Using GPAW 26.7.0 with PBE0@PBE, the electron affinity, band gap and ionisation energy were calculated for 12 films with (110) faces, and the table below presents them side by side. Before these calculations, the crystal structures had been relaxed with a different method, namely LDA.

| crystal | crystal structure | film | electron affinity (eV) | band gap (eV) | ionisation energy (eV) |
|---|---|---|---|---|---|
| In2SbAs(110) | – | 9 Å, As at the surface | 3.563 | 1.8 | 5.4 |
| SiC(110) | zinc blende | 6.1 Å, H-capped | 2.059 | 4.1 | 6.2 |
| CaF2(110) | fluorite | 15.1 Å | 0.481 | 8.4 | 8.9 |
| CsAg2Cl3(110) | – | 8 Å, Ag at the surface | 5.503 | 2.8 | 8.3 |
| BaS(110) | rock salt | 13.3 Å | 1.370 | 3.5 | 4.9 |
| In5Sb3P2(110) | – | 11 Å, P at the surface | 3.933 | 1.4 | 5.4 |
| GaSb(110) | zinc blende | 17.1 Å | 3.403 | 1.7 | 5.1 |
| Si4SeO7(110) | – | 12 Å, Se at the surface | 3.243 | 4.5 | 7.8 |
| InSb(110) | – | 9 Å, Sb at the surface | 3.248 | 1.9 | 5.2 |
| GaN(110) | zinc blende | 11.0 Å | 3.341 | 3.6 | 6.9 |
| SiS2(110) | I-42d | 5.7 Å | 3.834 | 3.9 | 7.8 |
| CsTl2Cl3(110) | – | 8 Å, Tl at the surface | 3.180 | 4.1 | 7.3 |

On the whole, the ionisation energy and the band gap rise together: where the ionisation energy is higher, the band gap is mostly larger too, with some exceptions. CsAg2Cl3(110) and SiC(110) run against this tendency. CsAg2Cl3(110) has the higher ionisation energy (8.3 eV against 6.2 eV), while its band gap of 2.8 eV is smaller than the 4.1 eV of SiC(110). Among the crystals in the table, 4 contain antimony. Their mean band gap is 1.7 eV, whereas the mean for the others is 4.4 eV.